Crystals that contain tantalum: formation energy and density of states near the Fermi level

This entry gives formation energy and density of states near the Fermi level for 15 crystals that contain tantalum. The values come from PBEsol calculations in GPAW. The column for mean atomic mass is not computed. It is taken from the chemical formula.

```
crystal               formation energy (eV/atom)  DOS within 0.2 eV of the Fermi level (states/eV per atom)  mean atomic mass (u)
TaAlOs2 (Heusler)                          -0.50                                                      0.056                 147.1
Li2TaNbSe6 (P4/m)                          -0.68                                                      0.262                  76.2
TaW4C5 (P-6m2)                             -0.25                                                      0.265                  97.6
Ba2TaVO6 (P4/mmm)                          -2.91                                                      0.281                  60.3
Ta3Mo3N4 (P4mm)                            -0.89                                                      0.315                  88.7
TiTaAl3Ni3 (R3m)                           -0.42                                                      0.323                  60.7
Ta4GeC3 (P-43m)                             0.17                                                      0.368                 104.1
Ta2NbSi3Ge3 (C2)                           -0.47                                                      0.371                  84.1
TaNbSi3C5 (P3m1)                           -0.01                                                      0.386                  41.8
TaVSi2Ge2 (C2)                             -0.35                                                      0.482                  72.2
Li2HfTa (Pmm2)                              0.38                                                      0.622                  93.3
TaMnC (I-4m2)                              -0.09                                                      0.659                  82.6
TaNiGe2 (I4/mmm)                           -0.01                                                      0.838                  96.2
Ta3Cu (Cu3Au type)                          0.16                                                      1.160                 151.6
Ta2Co (antifluorite)                        0.28                                                      1.167                 140.3
```

For formation energy, the top value is 0.38 eV/atom, for Li2HfTa. The bottom value is -2.91 eV/atom, for Ba2TaVO6. Formation energy and density of states near the Fermi level tend to rise together. Where the formation energy is higher, the density of states near the Fermi level is mostly higher. An example that breaks the trend is Ta4GeC3, whose formation energy of 0.17 eV/atom is higher than the -0.09 eV/atom of TaMnC, but whose density of states near the Fermi level of 0.368 states/eV per atom is lower than the 0.659 states/eV per atom of TaMnC.